The table lists the band gaps of 10 crystals that contain selenium, calculated with PBE+SOC in SIESTA. Structural relaxation was done separately, with PBEsol, prior to these calculations. Unlike the other columns, the mean atomic mass is fixed by the formula alone.

| crystal | band gap (eV) | mean atomic mass (u) |
|---|---|---|
| Zn4Se3S (P4/mmm) | 0.0 | 66.3 |
| Ge4Se3S (P4/mmm) | 0.0 | 69.9 |
| Ge4Se3S (Pm-3m) | 0.0 | 69.9 |
| GaTlTeSe (Cm) | 0.0 | 120.2 |
| Sn4Se3S (P4/mmm) | 0.2 | 93.0 |
| MgCdSe2 (P3m1) | 1.5 | 73.7 |
| Al4SeS3 (Pm) | 1.7 | 35.4 |
| Ga4SeS3 (Pm) | 1.8 | 56.8 |
| Mg6TeSe2S3 (Cm) | 2.1 | 44.0 |
| Li2Se (antifluorite) | 3.2 | 31.0 |

Crystals with a higher mean atomic mass mostly have a smaller band gap. MgCdSe2 departs from the tendency relative to Zn4Se3S: a higher mean atomic mass (73.7 u against 66.3 u) with a larger band gap (1.5 eV against 0.0 eV). Likewise, Sn4Se3S and Ge4Se3S (P4/mmm) do not follow the tendency: although the mean atomic mass of Sn4Se3S (93.0 u) is higher than that of Ge4Se3S (P4/mmm) (69.9 u), the band gap of Sn4Se3S (0.2 eV) is larger than that of Ge4Se3S (P4/mmm) (0.0 eV).